### Calculated work function, surface energy, density of states near the Fermi level and mean nearest-neighbour distance for films with (311) faces

We start from a table of 7 films with (311) faces. The columns give the work function, surface energy, density of states near the Fermi level and mean nearest-neighbour distance, which were obtained from PBEsol calculations run in GPAW.

```
crystal     crystal structure    film  work function (eV)  surface energy (J/m²)  DOS within 0.2 eV of the Fermi level (states/eV per atom)  mean nearest-neighbour distance (Å)
Pt(311)                   fcc   3.5 Å                 5.5                   2.18                                                       1.82                                2.640
Rh(311)                   fcc  17.1 Å                 4.9                   2.83                                                       1.46                                2.635
Ta(311)                   bcc   4.5 Å                 3.9                   2.99                                                       1.32                                2.617
Nb(311)                   bcc   4.5 Å                 3.8                   2.69                                                       1.32                                2.616
Mo(311)                   bcc   4.7 Å                 4.0                   3.41                                                       1.24                                2.434
AuGe2(311)           fluorite   9.3 Å                 4.5                   0.70                                                       0.33                                2.584
Cu(311)                   fcc   9.7 Å                 4.6                   1.89                                                       0.33                                2.475
```

There is a clear tendency here: where the mean nearest-neighbour distance is larger, the density of states near the Fermi level is usually higher too. An exception appears with AuGe2(311) and Mo(311). Although AuGe2(311) has the larger mean nearest-neighbour distance (2.584 Å against 2.434 Å), its density of states near the Fermi level of 0.33 states/eV per atom is lower than the 1.24 states/eV per atom of Mo(311).